Results for crystals of the CsCl type that contain ruthenium: Poisson's ratio, elastic constant C12, transverse speed of sound and volume per atom

For 6 crystals of the CsCl type that contain ruthenium, the Poisson's ratio, elastic constant C12, transverse speed of sound and volume per atom were calculated with PBEsol using VASP. The results are given in the table below.

| crystal | Poisson's ratio | C12 (GPa) | transverse speed of sound (km/s) | volume per atom (Å³) |
|---|---|---|---|---|
| FeRu | 0.3180 | 222 | 3.17 | 12.38 |
| InRu | 0.3098 | 153 | 2.70 | 16.21 |
| RuGe | 0.3430 | 138 | 2.79 | 13.49 |
| HfRu | 0.2913 | 122 | 2.73 | 16.43 |
| ZrRu | 0.3130 | 121 | 3.00 | 16.88 |
| ScRu | 0.3365 | 106 | 2.75 | 15.91 |

With 16.88 Å³, ZrRu showed the largest volume per atom of all entries. At the other end, the volume per atom of FeRu was 12.38 Å³. In most cases, a larger volume per atom was accompanied by a lower Poisson's ratio. For RuGe and FeRu, the relation was reversed: RuGe had the larger volume per atom (13.49 Å³, compared with 12.38 Å³), yet its Poisson's ratio (0.3430) was higher than that of FeRu (0.3180).